The table below lists the density, mean nearest-neighbour distance and Poisson's ratio of 10 crystals of space group R3m, as calculated with Stillinger-Weber in LAMMPS.

| crystal | density (g/cm³) | mean nearest-neighbour distance (Å) | Poisson's ratio |
|---|---|---|---|
| Cd2Hg2Te3Se | 7.0 | 2.7318 | 0.3206 |
| Hg5Te4S | 8.1 | 2.7117 | 0.3498 |
| Zn4Te3Se | 5.6 | 2.5676 | 0.3226 |
| Zn4CdTeSe4 | 5.5 | 2.4997 | 0.3141 |
| ZnCd2HgSe2S2 | 5.9 | 2.4921 | 0.2778 |
| Zn3CdSe3S | 5.2 | 2.4307 | 0.2973 |
| ZnHgSeS | 6.5 | 2.4303 | 0.3343 |
| Zn7Se5S2 | 5.0 | 2.4090 | 0.3222 |
| Zn3CdSe2S2 | 4.9 | 2.4044 | 0.3014 |
| ZnS | 4.1 | 2.3407 | 0.3723 |

Of the crystals in the table, Cd2Hg2Te3Se has the largest mean nearest-neighbour distance, at 2.7318 Å, and ZnS the smallest mean nearest-neighbour distance, at 2.3407 Å. In general, a higher density goes along with a larger mean nearest-neighbour distance in these crystals, with some exceptions. A counterexample appears with ZnHgSeS and Zn4CdTeSe4: with 6.5 g/cm³ against 5.5 g/cm³, ZnHgSeS has the higher density, and still its mean nearest-neighbour distance is smaller, at 2.4303 Å compared with 2.4997 Å.